Table of work function, surface energy and mean nearest-neighbour distance for films that contain cerium

In this exercise we look at 7 films that contain cerium. Their work function, surface energy and mean nearest-neighbour distance were calculated with PBEsol, using the unnamed code, and are listed in the table.

```
crystal         crystal structure    film  work function (eV)  surface energy (J/m²)  mean nearest-neighbour distance (Å)
CeB6(111)                   Pm-3m   7.1 Å               4.248                  1.775                               1.7978
CeGaNi2As(100)               I4mm   4.1 Å               4.025                  1.372                               2.3654
CeCo2Si2(100)              I4/mmm   3.9 Å               3.985                  1.940                               2.2057
CeCu2SiGe(100)               I4mm   4.1 Å               3.983                  1.657                               2.4660
CeNiAs(11-20)            P6_3/mmc   4.0 Å               3.661                  1.510                               2.4622
CeAl3(111)             Cu3Au type  14.9 Å               3.482                  1.308                               2.9350
Ce2AsN(11-20)                R-3m   7.5 Å               2.786                  1.285                               2.4479
```

Looking at the work function column, the largest value belongs to CeB6(111) (4.248 eV) and the smallest to Ce2AsN(11-20) (2.786 eV). A larger work function mostly goes with a higher surface energy in this table. The tendency does not hold for CeGaNi2As(100) and CeCu2SiGe(100): CeGaNi2As(100) has the larger work function, 4.025 eV against 3.983 eV, but a lower surface energy, 1.372 J/m² against 1.657 J/m². For the 3 crystals that contain arsenic, the work function averages 3.491 eV. The other crystals average 3.925 eV.